### Crystals of space group P3m1 that contain nitrogen: calculated transverse speed of sound and static permittivity

Below are 8 crystals of space group P3m1 that contain nitrogen. For each one, VASP calculations at the PBEsol level give the transverse speed of sound and static permittivity shown.

| crystal | transverse speed of sound (km/s) | static relative permittivity |
|---|---|---|
| GaAlN2 | 4.88 | 9.4 |
| ScAl5N6 | 5.15 | 9.7 |
| Al2GaB3N6 | 5.93 | 10.1 |
| GaBN2 | 5.11 | 10.5 |
| ScAlN2 | 4.35 | 11.7 |
| YGaN2 | 2.65 | 13.2 |
| YScN2 | 3.39 | 17.1 |
| ScAlInN3 | 4.64 | 33.8 |

In general, a higher static permittivity goes with a lower transverse speed of sound in this table. Al2GaB3N6 does not fit this tendency: its static permittivity is higher than that of GaAlN2 (10.1 against 9.4), yet its transverse speed of sound is higher, 5.93 km/s against 4.88 km/s. ScAlInN3 has the highest static permittivity in the table, 33.8, and GaAlN2 has the lowest, 9.4. If you average the static permittivity over the 4 crystals that contain gallium, you get 10.8. For the remaining crystals you get 18.1.